Calculated net spin moment per atom and work function for films with (11-20) faces

Below are the net spin moment per atom and work function of 9 films with (11-20) faces, each calculated with PBEsol using Quantum ESPRESSO.

```
crystal,crystal structure,film,net moment per atom (μB),work function (eV)
VC(11-20),WC type,7.0 Å,0.000,3.833
NiCu3(11-20),R-3m,7.5 Å,0.096,4.482
Ni2Au5Pd3(11-20),–,"7 Å, Ni at the surface",0.221,5.047
CoCu(11-20),R-3m,8.6 Å,0.855,4.577
CoAg(11-20),WC type,6.7 Å,0.860,4.400
MnCrTe2(11-20),P-3m1,8.2 Å,1.872,4.332
FeCo6(11-20),R-3m,3.7 Å,1.963,4.390
FeCo(11-20),R-3m,7.4 Å,2.131,4.213
MnTe(11-20),wurtzite,6.6 Å,2.480,4.662
```

I find no clear link between the work function and the net spin moment per atom for these crystals. Of all entries, Ni2Au5Pd3(11-20) shows the largest work function, 5.047 eV. At the other end is VC(11-20), with 3.833 eV. CoAg(11-20) and FeCo6(11-20) have nearly the same work function (4.400 eV and 4.390 eV), but clearly different net spin moments per atom: 0.860 μB and 1.963 μB.